Computed density, mean nearest-neighbour distance and formation energy across crystals of space group Cm

For 11 crystals of space group Cm, the density, mean nearest-neighbour distance and formation energy were calculated with PBEsol using CP2K 2026.2, and the results are given below. The mean atomic mass requires no calculation beyond the formula itself.

```
crystal       density (g/cm³)  mean nearest-neighbour distance (Å)  mean atomic mass (u)  formation energy (eV/atom)
Sc2TaNbO8                5.00                                1.931                 40.98                      -3.226
ZrHf3O8                  7.34                                1.981                 62.89                      -3.583
Ta3WC2N2                15.17                                2.195                 97.34                      -0.861
Cd2HgO3                  7.75                                2.204                 78.90                      -0.761
LaLu3Y2O9                8.03                                2.217                 65.71                      -3.542
ZrSi4Ge4C                4.27                                2.220                 50.61                       0.201
Si5Ge2Sn2C               4.21                                2.253                 53.51                       0.219
Li2GeSe3                 3.77                                2.369                 53.90                      -0.630
Al4In2Sb4AsP             4.44                                2.620                 77.54                      -0.119
Pt5Mo                   19.56                                2.728                178.56                      -0.162
Sb4Te3Se3                6.28                                2.844                110.68                      -0.009
```

The formation energy generally follows the mean nearest-neighbour distance: a larger mean nearest-neighbour distance mostly comes with a higher formation energy. The tendency does not hold for Pt5Mo and ZrSi4Ge4C. With 2.728 Å against 2.220 Å, Pt5Mo leads in mean nearest-neighbour distance, while its formation energy of -0.162 eV/atom is lower than the 0.201 eV/atom of ZrSi4Ge4C.

The largest mean nearest-neighbour distance in the table belongs to Sb4Te3Se3 (2.844 Å), the smallest to Sc2TaNbO8 (1.931 Å). Ta3WC2N2 and LaLu3Y2O9 have nearly the same mean nearest-neighbour distance, 2.195 Å and 2.217 Å, but clearly different formation energy: -0.861 eV/atom against -3.542 eV/atom.